## Calculated formation energy and density for crystals of space group P4/mmm that contain germanium

Below, the table shows the formation energy and density of 16 crystals of space group P4/mmm that contain germanium, as we calculate them with PBEsol in VASP. The column for mean atomic mass needs no calculation, since the formula alone determines it.

| crystal | mean atomic mass (u) | formation energy (eV/atom) | density (g/cm³) |
|---|---|---|---|
| BaCaGe2O6 | 42 | -2.27 | 6.2 |
| ZrGeO4 | 38 | -2.22 | 6.2 |
| CsLaGe2O6 | 51 | -2.10 | 7.2 |
| Sc2ZnGeO6 | 32 | -1.98 | 5.1 |
| Sr6GeSnO2 | 75 | -1.53 | 4.8 |
| BaGeSO2 | 55 | -1.50 | 5.8 |
| ZnIn2GeO6 | 46 | -1.07 | 7.1 |
| ZnAl2GeO6 | 29 | -1.02 | 4.6 |
| ZnGa2GeO6 | 37 | -0.79 | 5.8 |
| Al2Pt9Ge | 157 | -0.58 | 17.8 |
| CoNiSi2Ge2 | 53 | -0.38 | 6.4 |
| Li2Ag4GeSn | 80 | -0.22 | 8.0 |
| WSiGe | 95 | -0.21 | 11.1 |
| Fe6GeSnC2 | 55 | -0.08 | 8.7 |
| Fe6RuGe | 64 | 0.00 | 9.2 |
| CdRe6GeC2 | 133 | 0.54 | 16.2 |

The density ranges from 4.6 g/cm³ for ZnAl2GeO6 up to 17.8 g/cm³ for Al2Pt9Ge. Crystals with a higher density tend to have a higher mean atomic mass as well. ZnIn2GeO6 does not follow this trend. Its density is higher than that of Sr6GeSnO2 (7.1 g/cm³ against 4.8 g/cm³), but its mean atomic mass is lower (46 u against 75 u). The volume per atom explains the result. It is 25.816 Å³ for Sr6GeSnO2 and 10.909 Å³ for ZnIn2GeO6. Density is mean atomic mass divided by this volume, so the roomier structure of Sr6GeSnO2 makes it the less dense crystal despite its heavier atoms.